### Ionisation energy and electron affinity of films with (11-20) faces

The table below lists the ionisation energy and electron affinity of 10 films with (11-20) faces, all calculated with PBE+D3 in GPAW. Before these calculations, the structures were relaxed with PBE.

```
crystal,crystal structure,film,ionisation energy (eV),electron affinity (eV)
Sr2IBrCl2(11-20),R3m,9.6 Å,6.59,2.837
ZnS(11-20),wurtzite,3.8 Å,6.34,3.012
Al2PN(11-20),P3m1,7.0 Å,5.33,3.792
LiCuCl2(11-20),P3m1,7.8 Å,5.32,2.911
Mg2AsI(11-20),R3m,4.5 Å,5.31,3.234
AlGaSbAs(11-20),P3m1,4.2 Å,5.20,3.547
GaInAsP(11-20),R3m,8.3 Å,5.14,3.927
Al2SbAs(11-20),R3m,6.3 Å,4.93,4.800
Ga2InSbAs2(11-20),P3m1,10.7 Å,4.79,4.107
GePb3C2(11-20),P3m1,6.0 Å,3.58,3.367
```

In this set, the ionisation energy was highest for Sr2IBrCl2(11-20), with 6.59 eV, and lowest for GePb3C2(11-20), with 3.58 eV. On the whole, the ionisation energy was lower where the electron affinity was larger, although the tendency was not strict. Against this tendency, GaInAsP(11-20) had a larger electron affinity than GePb3C2(11-20) (3.927 eV against 3.367 eV) but an ionisation energy that was higher (5.14 eV against 3.58 eV).